## Films with (001) faces: band gap and ionisation energy

Below are the band gap and ionisation energy of 11 films with (001) faces. All values were calculated with HSE06@PBE using GPAW. PBEsol was used beforehand to relax the crystal structures.

\begin{tabular}{lrrrr}
\hline
crystal & crystal structure & film & band gap (eV) & ionisation energy (eV) \\
\hline
SnS2(001) & Fd-3m & 7.8 Å & 1.947 & 6.596 \\
Li2PtF6(001) & P4\_2/mnm & 13.7 Å & 4.608 & 8.518 \\
SiO2(001) & P4\_12\_12 & 7.0 Å & 5.496 & 9.469 \\
RbAuTe(001) & Pmma & 14.4 Å & 1.458 & 3.885 \\
HfO2(001) & P4\_2/mnm & 9.6 Å & 5.563 & 7.266 \\
InS(001) & Pnnm & 3.9 Å & 2.102 & 5.929 \\
NaH(001) & rock salt & 21.6 Å & 4.098 & 4.917 \\
MgWO4(001) & P2/c & 9.9 Å & 5.040 & 8.394 \\
Ge(001) & P4\_32\_12 & 7.0 Å, H-capped & 2.151 & 5.513 \\
SiGe(001) & C2/m & 20.1 Å, H-capped & 1.386 & 4.934 \\
LiBr(001) & rock salt & 10.8 Å & 6.062 & 7.402 \\
\hline
\end{tabular}

Of all entries, LiBr(001) has the largest band gap, at 6.062 eV, and SiGe(001) the smallest, at 1.386 eV. In most cases, the crystals whose band gap is larger also have a higher ionisation energy. One exception is HfO2(001): its band gap is larger than that of Li2PtF6(001) (5.563 eV against 4.608 eV), yet its ionisation energy is lower (7.266 eV against 8.518 eV). The comparison of NaH(001) with SnS2(001) gives one more exception. Here NaH(001) shows the larger band gap, 4.098 eV against 1.947 eV, whereas its ionisation energy of 4.917 eV is lower than the value of 6.596 eV for SnS2(001). The 3 crystals that contain oxygen have a mean band gap of 5.366 eV, the others one of 2.976 eV.